# Single layers that contain selenium: mean nearest-neighbour distance and density of states near the Fermi level

The following table contains the mean nearest-neighbour distance and density of states near the Fermi level of 8 single layers that contain selenium. None of the values are measured. They were obtained from calculations with AM05 in SIESTA 5.4.2.

| crystal | mean nearest-neighbour distance (Å) | DOS within 0.2 eV of the Fermi level (states/eV per atom) |
|---|---|---|
| NbSe2 | 2.6083 | 0.91 |
| TaSe2 | 2.6045 | 0.81 |
| HfMoTe2Se2 | 2.6431 | 0.60 |
| HfNbTe2Se2 | 2.6850 | 0.51 |
| TaSnSe4 | 2.6191 | 0.44 |
| HfTiTe2Se2 | 2.6533 | 0.31 |
| HfSnTe2Se2 | 2.7396 | 0.26 |
| ZrSnSe4 | 2.7080 | 0.22 |

As a rule, though not without exceptions, the crystals whose density of states near the Fermi level is higher are those whose mean nearest-neighbour distance is smaller. A case that does not fit is that of NbSe2 and TaSe2. The density of states near the Fermi level is 0.91 states/eV per atom for NbSe2 and 0.81 states/eV per atom for TaSe2, and the mean nearest-neighbour distance is 2.6083 Å and 2.6045 Å, so the crystal with the higher density of states near the Fermi level here has the larger mean nearest-neighbour distance. The values of density of states near the Fermi level span the interval between ZrSnSe4, at 0.22 states/eV per atom, and NbSe2, at 0.91 states/eV per atom.